### Crystals of space group P-4m2 that contain phosphorus compared by band gaps

For 12 crystals of space group P-4m2 that contain phosphorus, we calculated the band gaps with PW91, using FLEUR, and collect the results here. Structural relaxation was done separately, with PBE. The mean atomic mass is not a calculated result but follows from the formula.

| crystal | mean atomic mass (u) | band gap (eV) |
|---|---|---|
| Al2GaInP4 | 45.3 | 1.59 |
| Al2AsP | 40.0 | 1.50 |
| In2SbP | 95.6 | 0.00 |
| Na2InAgP2 | 55.1 | 0.00 |
| Na2InAuP2 | 70.0 | 0.00 |
| In2AsP | 83.9 | 0.00 |
| GaBP2 | 35.6 | 0.38 |
| GaAlP2 | 39.7 | 1.63 |
| Al2SbP | 51.7 | 0.65 |
| Na2InCuP2 | 47.7 | 0.00 |
| AlBP2 | 24.9 | 0.75 |
| Na2LiInP2 | 38.3 | 0.43 |

Averaged over the 5 entries that contain aluminium, the band gap is 1.22 eV. For the rest it is 0.12 eV. On the whole, entries whose mean atomic mass is higher show a smaller band gap. Despite a mean atomic mass of 45.3 u, higher than the 35.6 u of GaBP2, Al2GaInP4 has a band gap of 1.59 eV, which is larger than the 0.38 eV of GaBP2.